In this table you will find 17 elemental crystals. I computed their Fermi velocity and density of states near the Fermi level with PBE, running Quantum ESPRESSO 7.5. For the structures I relied on a prior relaxation with PBEsol, a separate method from the one behind these numbers.

```
crystal  structure  mean Fermi velocity (×10⁵ m/s)  DOS within 0.2 eV of the Fermi level (states/eV per atom)
Ag             fcc                          14.239                                                       0.26
Ag        P6_3/mmc                          13.598                                                       0.27
Au             fcc                          13.444                                                       0.28
Ag             hcp                          12.538                                                       0.29
Cu             fcc                          10.866                                                       0.30
Si        I4_1/amd                          12.610                                                       0.35
Tl             hcp                          12.504                                                       0.39
Ge        I4_1/amd                          13.658                                                       0.39
Bi            C2/m                          11.636                                                       0.54
Bi             bcc                          13.726                                                       0.64
Bi             fcc                          12.718                                                       0.72
Co             hcp                           3.885                                                       0.81
Ir             fcc                           7.981                                                       0.90
Fe             bcc                           4.121                                                       0.92
Ti             hcp                           2.797                                                       1.04
Co             fcc                           3.880                                                       1.11
Ni             fcc                           2.947                                                       1.61
```

If I compare two crystals from the table, the one with the higher density of states near the Fermi level more often than not has the lower Fermi velocity. I would point to Bi (bcc) and Ag (hcp) as a case that goes against this. Although Bi (bcc) has the higher density of states near the Fermi level (0.64 states/eV per atom, compared with 0.29 states/eV per atom), its Fermi velocity (13.726 ×10⁵ m/s) is higher than that of Ag (hcp) (12.538 ×10⁵ m/s). Likewise, Bi (fcc) has a higher density of states near the Fermi level than Cu, at 0.72 states/eV per atom compared with 0.30 states/eV per atom, while its Fermi velocity, 12.718 ×10⁵ m/s, is higher than that of Cu, which is 10.866 ×10⁵ m/s. Splitting the table into the 3 crystals that contain silver and the rest, I find mean values of Fermi velocity of 13.458 ×10⁵ m/s and 9.055 ×10⁵ m/s. The Fermi velocity ranges from 2.797 ×10⁵ m/s for Ti up to 14.239 ×10⁵ m/s for Ag (fcc).